## Computed volume per atom and density across crystals that contain molybdenum

Here we look at 9 crystals that contain molybdenum. Their volume per atom and density were calculated in VASP with MS-B86bl, and the table below shows the results. The column with the mean atomic mass is derived from the formula and does not come from the calculations.

```
crystal,volume per atom (Å³),mean atomic mass (u),density (g/cm³)
TaNb2Mo3 (P4/mmm),16.541,109.1,10.95
Ta3MoC4 (Pm-3m),10.904,85.9,13.07
TaMoC2 (P4/mmm),10.721,75.2,11.65
HfTaMoC3 (Imm2),11.202,81.9,12.14
MoC (rock salt),10.337,54.0,8.67
Ti2TaMo3 (P4/mmm),16.015,94.1,9.76
W5Mo4 (P-3m1),15.685,144.8,15.33
TaMo3C4 (Pm-3m),10.534,64.6,10.18
WMo (Fd-3m),15.702,139.9,14.79
```

The density ranges from 8.67 g/cm³ for MoC up to 15.33 g/cm³ for W5Mo4. On the whole, the density rises along with the mean atomic mass: where the mean atomic mass is higher, the density is usually higher too.

Contrary to this tendency, Ti2TaMo3 has a higher mean atomic mass than TaMoC2 (94.1 u against 75.2 u), while its density is lower (9.76 g/cm³ against 11.65 g/cm³). Each atom of Ti2TaMo3 occupies 16.015 Å³, compared with 10.721 Å³ for TaMoC2. Because density is the mean atomic mass divided by this volume, the more spacious structure makes Ti2TaMo3 the less dense crystal even though its atoms are heavier. A further exception is TaNb2Mo3. Its mean atomic mass of 109.1 u is higher than that of Ta3MoC4, which has 85.9 u, but its density is lower, at 10.95 g/cm³ compared with 13.07 g/cm³. For TaNb2Mo3, the heavier atoms are outweighed by the room they take up, with a volume per atom of 16.541 Å³ against 10.904 Å³ for Ta3MoC4. Dividing mass by volume per atom then gives TaNb2Mo3 the lower density.